Calculated electron affinity, minimum direct gap and ionisation energy of films that contain silicon

This memo collects calculated electron affinity, minimum direct gap and ionisation energy for 8 films that contain silicon. The calculations were run with PBEsol in GPAW.

\begin{tabular}{lrrrrr}
\hline
crystal & crystal structure & film & electron affinity (eV) & minimum direct gap (eV) & ionisation energy (eV) \\
\hline
Si5Ge(100) & I-4m2 & 3.9 Å, H-capped & 3.02 & 2.01 & 5.029 \\
Mg2SiO4(010) & Pbam & 4.4 Å & 2.34 & 2.86 & 5.177 \\
SiGeN2O(001) & P2\_1 & 19.2 Å & 3.72 & 3.06 & 6.543 \\
MgSiN2(11-20) & P3m1 & 6.2 Å & 3.09 & 1.90 & 4.996 \\
Al4SiO8(001) & C2/m & 22.1 Å & 3.98 & 2.63 & 6.609 \\
ZnSiN2(100) & Pna2\_1 & 10.5 Å & 3.54 & 2.09 & 5.619 \\
Si3Sn(100) & Pmma & 5.9 Å, H-capped & 3.59 & 1.17 & 4.757 \\
Si2Ge(010) & Imma & 17.5 Å, H-capped & 3.76 & 0.65 & 4.396 \\
\hline
\end{tabular}

- At the upper end of the ionisation energy values is Al4SiO8(001), with 6.609 eV. At the lower end is Si2Ge(010), with 4.396 eV.
- In most cases, a higher ionisation energy goes together with a larger minimum direct gap.
- One exception: Al4SiO8(001) has a higher ionisation energy than Mg2SiO4(010) (6.609 eV against 5.177 eV), while the minimum direct gap of Al4SiO8(001) is smaller (2.63 eV against 2.86 eV).
- The mean ionisation energy is 6.110 eV for the 3 crystals that contain oxygen, and 4.959 eV for all the others.